Results for volume per atom and shear modulus of crystals that contain sodium

The following table gives the calculated volume per atom and shear modulus of 10 crystals that contain sodium. The calculations were carried out with PBEsol in VASP 6.6.1.

| crystal | volume per atom (Å³) | shear modulus (GPa) |
|---|---|---|
| Cs2NaI3 (P-3m1) | 47.13 | 4.92 |
| Na3TaS4 (P-43m) | 40.65 | 3.96 |
| Na4HI3 (Pm-3m) | 30.36 | 9.61 |
| Na3LiTe2 (Pn-3m) | 29.79 | 10.52 |
| NaLi2Sb (Heusler) | 19.43 | 24.88 |
| NaMnAs (P4/nmm) | 19.01 | 28.98 |
| NaAgAu2O2 (Cmme) | 17.84 | 3.61 |
| Na2HgO2 (I4/mmm) | 15.43 | 22.75 |
| NaLi2P (Heusler) | 14.93 | 30.07 |
| NaF (rock salt) | 12.40 | 32.26 |

At one end of the range lies Cs2NaI3, with a volume per atom of 47.13 Å³, and at the other end lies NaF, with a volume per atom of 12.40 Å³. The volume per atom and the shear modulus are broadly related in the opposite sense, a larger volume per atom usually going with a lower shear modulus. An exception is provided by Na4HI3 and NaAgAu2O2. The volume per atom is larger for Na4HI3, at 30.36 Å³ compared with 17.84 Å³, yet the shear modulus of Na4HI3 is higher, at 9.61 GPa compared with 3.61 GPa. A similar exception is presented by NaMnAs relative to Na2HgO2. The volume per atom of NaMnAs is larger (19.01 Å³ against 15.43 Å³), while its shear modulus is higher, with 28.98 GPa compared with 22.75 GPa.